### Computed elastic constant C44, Young's modulus and elastic constant C12 for crystals that contain nickel

The elastic constant C44, Young's modulus and elastic constant C12 below are computed values. We got them with MACE-MPA-0 in MACE 0.3.16, for 11 crystals that contain nickel.

```
crystal       structure  C44 (GPa)  Young's modulus (GPa)  C12 (GPa)
CoNiRuGe6          P3m1       33.9                  85.44      98.43
FeNi5PdRe        P4/mmm      115.4                 236.41     175.04
LaNi4Au           P-6m2       54.5                 126.49      92.05
NiPtIr6           P-6m2       86.7                 318.45     251.62
ZnNiPCl           I-4m2        7.3                  31.60      88.28
CoNi3Pd4            R3m       66.1                 189.05     127.58
FeNi6Sn          P4/mmm      113.1                 226.77     144.41
NiCu2          fluorite        6.5                  19.19      93.53
In2Ni3Ag          P-6m2       29.6                 106.54      79.09
ThNi2       cubic Laves       24.9                  56.01      98.88
HfNiGe     half-Heusler       82.7                 191.47     109.31
```

Now compare the Young's modulus with the elastic constant C44. A higher Young's modulus mostly comes with a higher elastic constant C44. But look at NiPtIr6 and FeNi5PdRe. NiPtIr6 has the higher Young's modulus, 318.45 GPa against 236.41 GPa. Yet its elastic constant C44 is lower: 86.7 GPa against 115.4 GPa. The elastic constant C44 runs from 6.5 GPa for NiCu2 up to 115.4 GPa for FeNi5PdRe.